# Calculated lattice parameter b, Young's modulus and lattice parameter a for crystals of space group P2/m that contain selenium

Here 8 crystals of space group P2/m that contain selenium appear with their lattice parameter b, Young's modulus and lattice parameter a, each computed with SevenNet-0 using SevenNet 0.13.0.

\begin{tabular}{lrrr}
\hline
crystal & b (Å) & Young's modulus (GPa) & a (Å) \\
\hline
Sn4TeSeS2 & 4.252 & 48.21 & 7.4345 \\
CrMoSe2C2 & 3.109 & 63.89 & 5.1637 \\
Mg2ZnCd3Se6 & 3.986 & 45.55 & 7.0164 \\
Sn4Pb2Te3Se3 & 4.465 & 46.46 & 7.7022 \\
La4SeSO4 & 4.087 & 108.67 & 7.0513 \\
Ge6SeS5 & 3.849 & 51.50 & 6.8224 \\
TaNb3Se8 & 3.532 & 84.55 & 6.0983 \\
Pb6SeS5 & 4.273 & 57.77 & 7.4027 \\
\hline
\end{tabular}

Crystals with a larger lattice parameter a mostly have a larger lattice parameter b as well. Sn4TeSeS2 and Pb6SeS5 go against this tendency: Sn4TeSeS2 has the larger lattice parameter a (7.4345 Å against 7.4027 Å), yet its lattice parameter b is smaller (4.252 Å against 4.273 Å). CrMoSe2C2 shows the smallest lattice parameter a, 5.1637 Å, and Sn4Pb2Te3Se3 the largest, 7.7022 Å. Whether every one of these crystals can be made remains open, since calculations of this kind do not show it. Some exist only on paper.